# Computed work function and density of states near the Fermi level for films that contain silver

For 8 films that contain silver, the work function and density of states near the Fermi level given here were obtained from PBEsol calculations carried out with PySCF 2.15.1. The geometries were taken from an earlier relaxation with PBE.

```
crystal         crystal structure                     film  work function (eV)  DOS within 0.2 eV of the Fermi level (states/eV per atom)
Ag5Se3S2(110)                   –   10 Å, S at the surface                6.00                                                      0.954
Ag5Se3Br2(110)                  –  10 Å, Br at the surface                5.90                                                      0.759
AgSe(110)                       –  10 Å, Se at the surface                5.88                                                      0.907
Ag5Te2Se3(110)                  –  10 Å, Te at the surface                5.34                                                      0.843
InAgAu3(11-20)               P3m1                    6.9 Å                4.72                                                      0.403
CdAg2(001)                   Immm                   13.5 Å                4.25                                                      0.304
InAgSn(11-20)                P3m1                    6.8 Å                4.20                                                      0.451
LiAg2(0001)                 P-3m1                   13.7 Å                4.13                                                      0.291
```

The density of states near the Fermi level is highest for Ag5Se3S2(110), at 0.954 states/eV per atom, and lowest for LiAg2(0001), at 0.291 states/eV per atom. In general, a higher density of states near the Fermi level goes along with a larger work function in this set. AgSe(110) and Ag5Se3Br2(110) go against this: AgSe(110) has the higher density of states near the Fermi level of the two (0.907 states/eV per atom against 0.759 states/eV per atom), yet its work function is smaller (5.88 eV against 5.90 eV).